**A table of mean nearest-neighbour distance, surface energy and minimum direct gap for films with (11-20) faces**

Below are 11 films with (11-20) faces with their mean nearest-neighbour distance, surface energy and minimum direct gap, calculated with r2SCAN using VASP 6.6.1.

```
crystal             crystal structure    film  mean nearest-neighbour distance (Å)  surface energy (J/m²)  minimum direct gap (eV)
LaCuO2(11-20)                    R-3m   3.8 Å                                1.896                    0.7                      2.8
AlGaPN(11-20)                    P3m1   3.5 Å                                1.923                    0.4                      2.8
ScInO3(11-20)                     R3m   5.1 Å                                2.000                    1.4                      2.6
AlGa2In2P5(11-20)                 R3m   4.0 Å                                2.345                    0.6                      2.4
MgCdS2(11-20)                    P3m1   8.2 Å                                2.420                    0.5                      3.0
Ga3In2As4P(11-20)                 R3m   6.1 Å                                2.447                    0.7                      0.9
AlGa4Sb2As3(11-20)                R3m   6.2 Å                                2.505                    0.6                      0.6
CdHgSeS(11-20)                    R3m   4.3 Å                                2.508                    0.2                      1.9
GaInSb2(11-20)                    R3m   6.7 Å                                2.701                    0.5                      0.7
InAlSb2(11-20)                    R3m  11.2 Å                                2.705                    0.5                      1.0
HgCdTe2(11-20)                   P3m1   9.2 Å                                2.787                    0.2                      1.5
```

On the whole, the minimum direct gap drops as the mean nearest-neighbour distance rises, though not in every case. The tendency does not hold for HgCdTe2(11-20) and AlGa4Sb2As3(11-20). With 2.787 Å, HgCdTe2(11-20) has a larger mean nearest-neighbour distance than AlGa4Sb2As3(11-20) (2.505 Å), while its minimum direct gap, 1.5 eV, is larger than that of AlGa4Sb2As3(11-20) (0.6 eV). Here is a further case. ScInO3(11-20) has a mean nearest-neighbour distance of 2.000 Å and a minimum direct gap of 2.6 eV. MgCdS2(11-20) has a larger mean nearest-neighbour distance of 2.420 Å, yet its minimum direct gap is larger, at 3.0 eV. The range of minimum direct gap runs from 0.6 eV for AlGa4Sb2As3(11-20) up to 3.0 eV for MgCdS2(11-20).